### Table of mean nearest-neighbour distance and band gap for sheets that contain indium

Calculations with PBEsol in VASP were carried out for 8 sheets that contain indium, and the resulting mean nearest-neighbour distance and band gap are collected in the table.

<table>
<tr><th>crystal</th><th>mean nearest-neighbour distance (Å)</th><th>band gap (eV)</th></tr>
<tr><td>GaIn2Se4</td><td>2.568</td><td>0.00</td></tr>
<tr><td>In6Te3SeS2</td><td>2.645</td><td>1.41</td></tr>
<tr><td>InSb3Se4S2</td><td>2.706</td><td>0.58</td></tr>
<tr><td>In2GeTe2S2</td><td>2.711</td><td>0.00</td></tr>
<tr><td>InBiTe3</td><td>2.854</td><td>0.44</td></tr>
<tr><td>Ga2InSb3Te9</td><td>2.887</td><td>0.00</td></tr>
<tr><td>In2Te3</td><td>2.912</td><td>0.00</td></tr>
<tr><td>InBiTe2Se</td><td>2.942</td><td>0.62</td></tr>
</table>

A pair with nearly identical mean nearest-neighbour distance is InSb3Se4S2 and In2GeTe2S2, at 2.706 Å and 2.711 Å. Their values of band gap, 0.58 eV and 0.00 eV, are quite different. No clear relation between mean nearest-neighbour distance and band gap is seen in this table. A mean band gap of 0.65 eV is obtained for the 4 crystals that contain selenium, compared with 0.11 eV for the others.